How crystals of space group P-4m2 compare in elastic constant C11 and estimated Vickers hardness

This table gathers 11 crystals of space group P-4m2 and gives the elastic constant C11 and estimated Vickers hardness of each, as SevenNet-0 predicts them in SevenNet 0.13.0.

```
crystal      C11 (GPa)  estimated Vickers hardness (GPa)
In2SbP            58.8                              1.92
Ga2SbAs           70.5                              2.72
GaInAs2           78.2                              3.16
Ga2SbP            80.5                              2.95
Al2SbAs           86.6                              3.30
Al2SbP           102.5                              3.71
Al2Ga4As3P3      116.7                              4.80
Si7Sn            133.9                              5.75
Al2AsP           134.4                              5.43
Si7C             138.0                              6.27
B2SbAs           204.0                              7.68
```

Where the elastic constant C11 is higher, the estimated Vickers hardness tends to be higher too. With an elastic constant C11 of 80.5 GPa, Ga2SbP outranks GaInAs2 at 78.2 GPa. Its estimated Vickers hardness, however, comes out lower: 2.95 GPa for Ga2SbP against 3.16 GPa for GaInAs2.